## Crystals that contain oxygen: maximum zone-centre phonon frequency without LO shift and minimum optical phonon frequency

The table below lists 9 crystals that contain oxygen with their maximum zone-centre phonon frequency without LO shift and minimum optical phonon frequency, all of them calculated with PET-OMat-S in UPET.

```
crystal	structure	max. phonon at Γ, no LO shift (cm⁻¹)	min. optical phonon at Γ (cm⁻¹)
TiGe2O6	C222	978	-68.77
AlFeBi2O6	R-3	662	94.55
HfSn5O6	P-6	617	-56.11
LaTaO4	P2/c	766	96.78
IrWO4	P-42_1m	705	-204.53
Hf3WO8	P2/m	765	-390.77
ZrFePb2O6	Fm-3m	680	-135.48
PbTiO3	P6_3/mmc	804	-105.34
LaScO3	P-3m1	609	67.46
```

As far as this table goes, the minimum optical phonon frequency and the maximum zone-centre phonon frequency without LO shift have no clear connection. LaTaO4 comes out with the highest minimum optical phonon frequency in the table, 96.78 cm⁻¹, while Hf3WO8 has the lowest, −390.77 cm⁻¹.

One thing to watch in this table is how imaginary frequencies are written. They show up as negative numbers, and any negative entry tells us the structure isn't stable in this form.